Using VASP with MS2, the minimum direct gap, electron affinity and ionisation energy were calculated for 9 films that contain aluminium, and the results are collected below. The geometries were not optimised in these runs but taken from relaxations performed with r2SCAN.

```
crystal,crystal structure,film,minimum direct gap (eV),electron affinity (eV),ionisation energy (eV)
KAlMo2O8(10-10),P-3m1,9.7 Å,0.799,5.93,6.601
AlIn2SbAs2(010),Imm2,8.6 Å,0.951,3.96,4.782
Al4Sb2AsP(010),Cm,10.4 Å,1.057,4.43,5.214
Al2InBP4(11-20),P3m1,9.4 Å,1.315,3.87,5.169
Al3Ga2Sb5(11-20),R3m,8.7 Å,1.344,4.07,4.953
Al4AsP3(010),Cm,9.8 Å,1.447,4.55,5.881
AlN(10-10),P6_3/mmc,8.6 Å,2.162,2.68,4.847
AlInAs2(11-20),P3m1,4.1 Å,2.192,3.62,5.683
Al2O3(100),C2/m,5.8 Å,4.806,2.36,7.125
```

Minimum direct gap and electron affinity broadly run against each other in this set, with a larger minimum direct gap usually matched by a smaller electron affinity. The tendency does not hold for Al4AsP3(010) and AlIn2SbAs2(010). Although Al4AsP3(010) has a larger minimum direct gap (1.447 eV, against 0.951 eV for AlIn2SbAs2(010)), its electron affinity of 4.55 eV is larger than the 3.96 eV of AlIn2SbAs2(010). The minimum direct gap ranges from 0.799 eV for KAlMo2O8(10-10) to 4.806 eV for Al2O3(100).